## The mean nearest-neighbour distance and surface energy of films with (101) faces

Calculations with SevenNet at the SevenNet-0 level furnish the mean nearest-neighbour distance and surface energy of the 13 films with (101) faces collected in the following table.

| crystal | crystal structure | film | mean nearest-neighbour distance (Å) | surface energy (J/m²) |
|---|---|---|---|---|
| NiMo(101) | P4/mmm | 6.4 Å | 2.5783 | 2.3 |
| Al4CuRu(101) | P4/mmm | 13.4 Å | 2.4973 | 1.1 |
| Ni2B(101) | I4/mcm | 6.4 Å | 2.0121 | 1.9 |
| Ba2LuCu3O6(101) | P4/mmm | 7.2 Å | 2.0299 | 0.7 |
| Tl2Au(101) | I4/mcm | 11.4 Å | 2.9459 | 0.2 |
| Ta2Si(101) | I4/mcm | 3.9 Å | 2.6365 | 2.3 |
| CoNiSi4(101) | P4/mmm | 12.4 Å | 2.2941 | 0.8 |
| FeNi(101) | P4/mmm | 8.2 Å | 2.4455 | 1.7 |
| Ce2BiO2(101) | I4/mmm | 7.6 Å | 2.4658 | 0.8 |
| TlCu2Te2(101) | I4/mmm | 3.9 Å | 2.6425 | 0.2 |
| Bi2SeO2(101) | I4/mmm | 7.5 Å | 2.3559 | 0.4 |
| Ti4AlRu5(101) | P4/mmm | 11.9 Å | 2.5304 | 2.4 |
| SiO2(101) | rutile | 4.5 Å | 1.6062 | 0.6 |

No evident connection between the surface energy and the mean nearest-neighbour distance emerges from these values. Of the crystals in the table, Tl2Au(101) has the largest mean nearest-neighbour distance, at 2.9459 Å, and SiO2(101) the smallest, at 1.6062 Å.